Below are the volume per atom and elastic constant C33 of 12 crystals of space group P3m1. They come from PET-OMAD-S calculations in UPET 0.3.1.

| crystal | volume per atom (Å³) | C33 (GPa) |
|---|---|---|
| HfTi2CN2 | 10.3 | 433 |
| Ta2WMoN4 | 10.3 | 720 |
| AlInAs2N4 | 13.5 | 182 |
| Ti2WMoSe2S2 | 15.0 | 319 |
| Si7Sn | 21.6 | 169 |
| MgCdHgS3 | 24.2 | 88 |
| Al2GaBiAs2 | 25.6 | 110 |
| Mg6Te2SeS3 | 26.4 | 67 |
| Ga2InBiAs2 | 27.4 | 96 |
| Ga2In4Sb5As | 31.5 | 90 |
| CdPbSe2 | 32.9 | 60 |
| CdPbTe2 | 39.7 | 43 |

A trend links the two properties. When the elastic constant C33 is higher, the volume per atom is usually smaller. Ga2InBiAs2 and MgCdHgS3 go against this trend. The elastic constant C33 of Ga2InBiAs2 is higher (96 GPa against 88 GPa). Yet its volume per atom is larger: 27.4 Å³ against 24.2 Å³. Another exception involves Ga2In4Sb5As and Mg6Te2SeS3. Ga2In4Sb5As has the higher elastic constant C33, with 90 GPa compared with 67 GPa for Mg6Te2SeS3. Even so, its volume per atom of 31.5 Å³ is larger than the 26.4 Å³ of Mg6Te2SeS3.